**Density of states near the Fermi level, distance to the site's neighbours and change in volume per atom for a set of point defects in crystals that contain titanium**

For 17 point defects in crystals that contain titanium, we calculated the density of states near the Fermi level, distance to the site's neighbours and change in volume per atom using r2SCAN+rVV10 as implemented in the unnamed code, and the results are collected here.

```
crystal      crystal structure                      defect  DOS within 0.4 eV of the Fermi level (states/eV per atom)  mean distance to neighbours (Å)  change in volume (%)
Ti3VAl2C2                 P3m1  Mn-doped, cell of 32 atoms                                                       0.41                            2.094                −0.799
Ti7TaC4                    R3m  Nb-doped, cell of 48 atoms                                                       0.54                            2.154                 0.087
Zr2Hf2TiN5                 R3m  Sn-doped, cell of 40 atoms                                                       0.33                            2.223                 0.806
Zr2Ti3N5                  R-3m                     6.67% O                                                       0.38                            2.265                 0.413
HfTi2N3                   P2/m   S-doped, cell of 24 atoms                                                       0.40                            2.371                 4.596
TiCr2              cubic Laves  Mn-doped, cell of 24 atoms                                                       0.58                            2.394                −0.408
Ti4Co7Ge6                Im-3m  Sn-doped, cell of 34 atoms                                                       0.74                            2.501                 1.610
Ti2Cu                   I4/mmm                    11.1% Ni                                                       0.64                            2.743                −0.589
Ti3NbSi2Ge2                 Pm  Cu-doped, cell of 32 atoms                                                       0.54                            2.769                −0.780
Ti2GaN                P6_3/mmc  Ge-doped, cell of 32 atoms                                                       0.41                            2.864                −0.256
TiAl                    P4/mmm  Cd-doped, cell of 32 atoms                                                       0.83                            2.882                 0.809
Ti2Rh                   I4/mmm                    2.78% Nb                                                       0.54                            2.899                 0.254
TiMoSi                    Ima2                      25% Ta                                                       0.66                            2.952                 1.435
Ti2Pd                   I4/mmm  Hf-doped, cell of 27 atoms                                                       0.68                            2.964                 1.235
Ti3Au                    Pm-3n  Hf-doped, cell of 32 atoms                                                       0.98                            2.983                 0.978
Ti2In5                  P4/mbm  Mg-doped, cell of 28 atoms                                                       0.65                            3.042                 0.122
TiSnSe                    P3m1                    11.1% In                                                       0.63                            3.242                −0.401
```

- The density of states near the Fermi level ranges from 0.33 states/eV per atom for Sn-doped Zr2Hf2TiN5 to 0.98 states/eV per atom for Hf-doped Ti3Au.
- Crystals with a higher density of states near the Fermi level tend to have a larger distance to the site's neighbours as well.
- Cd-doped TiAl and TiSnSe with 11.1% In go against this trend: Cd-doped TiAl has the higher density of states near the Fermi level of the two (0.83 states/eV per atom against 0.63 states/eV per atom), yet its distance to the site's neighbours is smaller (2.882 Å against 3.242 Å).
- Another counterexample comes from Sn-doped Ti4Co7Ge6 and Ti2Rh with 2.78% Nb. Although Sn-doped Ti4Co7Ge6 shows the higher density of states near the Fermi level of the two, at 0.74 states/eV per atom against 0.54 states/eV per atom, its distance to the site's neighbours is smaller, with 2.501 Å for Sn-doped Ti4Co7Ge6 and 2.899 Å for Ti2Rh with 2.78% Nb.
- The mean density of states near the Fermi level comes to 0.38 states/eV per atom across the 4 crystals that contain nitrogen, and to 0.65 states/eV per atom across the others.